Below are 12 crystals that contain oxygen with their mean nearest-neighbour distance, band gap, maximum zone-centre phonon frequency without LO shift and density, each calculated with PBE using the unnamed code.

| crystal | structure | mean nearest-neighbour distance (Å) | band gap (eV) | max. phonon at Γ, no LO shift (cm⁻¹) | density (g/cm³) |
|---|---|---|---|---|---|
| TaPO4 | Cmcm | 1.641 | 0.00 | 1031 | 6.8 |
| LiNb2HO6 | R3 | 1.748 | 3.08 | 1228 | 4.8 |
| Mg2As2O7 | C2/m | 1.768 | 3.22 | 932 | 3.8 |
| ZrGe3O8 | P2/m | 1.942 | 1.21 | 772 | 5.7 |
| SnO2 | C222_1 | 1.951 | 2.07 | 883 | 3.5 |
| Cd2SiO4 | Pbam | 1.958 | 0.95 | 734 | 6.7 |
| LuAlO3 | R32 | 2.012 | 4.06 | 674 | 7.4 |
| Hf3NbO8 | I-42m | 2.040 | 0.00 | 682 | 9.2 |
| Na2TiMoO6 | P4/mmm | 2.047 | 0.00 | 770 | 4.0 |
| CaSb2O6 | P-31m | 2.066 | 2.72 | 620 | 5.0 |
| LuYTi2O6 | P4/mmm | 2.094 | 0.00 | 722 | 6.5 |
| Gd2O3 | R-3c | 2.287 | 3.16 | 545 | 7.7 |

LiNb2HO6 has the highest maximum zone-centre phonon frequency without LO shift in the table (1228 cm⁻¹), and Gd2O3 has the lowest (545 cm⁻¹). Where the mean nearest-neighbour distance is larger, the maximum zone-centre phonon frequency without LO shift is mostly lower. One exception: Na2TiMoO6 has a larger mean nearest-neighbour distance than LuAlO3 (2.047 Å against 2.012 Å), while its maximum zone-centre phonon frequency without LO shift is higher (770 cm⁻¹ against 674 cm⁻¹). LiNb2HO6 and Mg2As2O7 have nearly the same mean nearest-neighbour distance (1.748 Å and 1.768 Å) but clearly different maximum zone-centre phonon frequency without LO shift: 1228 cm⁻¹ against 932 cm⁻¹. The band gaps here come from PBE, which usually underestimates them relative to measurement.